Calculations with SevenNet-0+D3(BJ) in SevenNet 0.13.0 provided the Young's modulus, bulk modulus and elastic constant C11 of the 18 crystals of space group P-6m2 collected in the following table.

```
crystal     Young's modulus (GPa)  bulk modulus (GPa)  C11 (GPa)
Al2SeS                       32.7                20.4      67.42
GaInTe2                      23.1                25.2      51.56
Ga2TeSe                      31.1                26.6      60.91
Ga2SeS                       34.5                27.1      73.93
GaInSe2                      37.1                32.3      71.46
GaInS2                       44.6                37.0      82.13
WMoSe2S2                     59.5                59.0     164.19
AlGaIn2Se6                   20.4                61.6      70.04
MoTeSe                       49.2                62.5     129.46
WMoTe2Se2                    50.7                63.1     126.31
AlGaIn2S6                    50.9                77.1      92.32
CrMoS4                       73.9                81.5     170.95
GaTlBi2O6                    83.6               130.4     155.65
GaInBi2O6                   102.5               142.9     173.36
Y2GaInO6                    150.8               155.9     224.58
AlGaBi2O6                   117.5               161.9     179.67
Sc2GaInO6                   163.4               167.4     259.20
AlGaIn2O6                   188.3               181.8     262.93
```

The values of the elastic constant C11 span the interval between 51.56 GPa, found for GaInTe2, and 262.93 GPa, found for AlGaIn2O6. Crystals with a higher Young's modulus generally have a higher elastic constant C11 as well, although the relation is not strict.

Ga2TeSe and AlGaIn2Se6 do not follow the tendency. The Young's modulus is 31.1 GPa for Ga2TeSe and 20.4 GPa for AlGaIn2Se6, so higher for Ga2TeSe, while the elastic constant C11 of Ga2TeSe (60.91 GPa) is lower than that of AlGaIn2Se6 (70.04 GPa). A comparison of averages gives a mean elastic constant C11 of 209.23 GPa for the 6 crystals that contain oxygen, against 96.72 GPa for all other entries.

Calculations of this kind do not establish whether all of these crystals can be synthesized, and some of them exist only as theoretical structures.